# Crystals that contain lutetium and their computed band gap, shear modulus and bulk modulus

This table covers 8 crystals that contain lutetium. The columns give band gap, shear modulus and bulk modulus, calculated with PBEsol using the unnamed code.

```json
[
  {"crystal": "Lu2ScAlO6", "structure": "C2/m", "band gap (eV)": 3.8, "shear modulus (GPa)": 72, "bulk modulus (GPa)": 183.0},
  {"crystal": "Lu3NbO7", "structure": "Cmcm", "band gap (eV)": 2.7, "shear modulus (GPa)": 90, "bulk modulus (GPa)": 156.7},
  {"crystal": "KLuTe2", "structure": "R-3m", "band gap (eV)": 1.1, "shear modulus (GPa)": 20, "bulk modulus (GPa)": 31.2},
  {"crystal": "LiLuRhSb", "structure": "F-43m", "band gap (eV)": 0.7, "shear modulus (GPa)": 58, "bulk modulus (GPa)": 112.5},
  {"crystal": "LuIn3C3", "structure": "P6_3/mmc", "band gap (eV)": 0.3, "shear modulus (GPa)": 80, "bulk modulus (GPa)": 124.0},
  {"crystal": "Lu2SeS", "structure": "P4/mmm", "band gap (eV)": 0.0, "shear modulus (GPa)": 39, "bulk modulus (GPa)": 102.4},
  {"crystal": "LuWO4", "structure": "Cmmm", "band gap (eV)": 0.0, "shear modulus (GPa)": 76, "bulk modulus (GPa)": 201.2},
  {"crystal": "Lu4SeS3", "structure": "Pm-3m", "band gap (eV)": 0.0, "shear modulus (GPa)": 43, "bulk modulus (GPa)": 107.6}
]
```

The mean band gap is 2.2 eV among the 3 crystals that contain oxygen. It is 0.4 eV among the others. The shear modulus and the band gap show no clear relation in this table.

Band gaps calculated with PBEsol are usually smaller than measured ones.